Calculated work function, density of states near the Fermi level and mean nearest-neighbour distance of films that contain titanium

Listed are 15 films that contain titanium with their work function, density of states near the Fermi level and mean nearest-neighbour distance, as calculated by LDA in GPAW.

```
crystal,crystal structure,film,work function (eV),DOS within 0.2 eV of the Fermi level (states/eV per atom),mean nearest-neighbour distance (Å)
Ti2Ag(001),I4/mmm,5.9 Å,4.4,2.10,2.8017
Ti2W7(001),–,"14 Å, Ti at the surface",3.7,0.82,2.6852
TiTaGe2(010),Amm2,8.9 Å,4.0,0.79,2.6077
Ti2TaSi2Ge(010),–,"8 Å, Ta at the surface",4.1,0.74,2.5112
TiSi2(001),Fddd,8.4 Å,4.0,0.72,2.4863
TiRu(110),CsCl type,10.7 Å,4.8,0.68,2.5639
Ti2Si2GeSn(010),–,"8 Å, Sn at the surface",4.7,0.66,2.5438
TiTaAl4(010),Amm2,5.8 Å,4.5,0.61,2.7120
ZrTiSi2(010),P2_1/m,7.3 Å,4.0,0.60,2.4754
TiO(10-10),P-62m,11.4 Å,3.9,0.58,1.9880
HfTiSi3Ge(100),C2,6.4 Å,4.4,0.57,2.5389
TiNbO4(010),Cmmm,13.4 Å,4.5,0.57,1.9272
TiVSi4(010),Amm2,6.9 Å,4.7,0.53,2.4245
ZrTiSi3Ge(100),C2,4.3 Å,4.2,0.53,2.4801
TiN(001),rock salt,8.3 Å,3.1,0.52,2.0165
```

Values of the work function range from 3.1 eV for TiN(001) to 4.8 eV for TiRu(110). No clear relation between the mean nearest-neighbour distance and the work function is found in this table.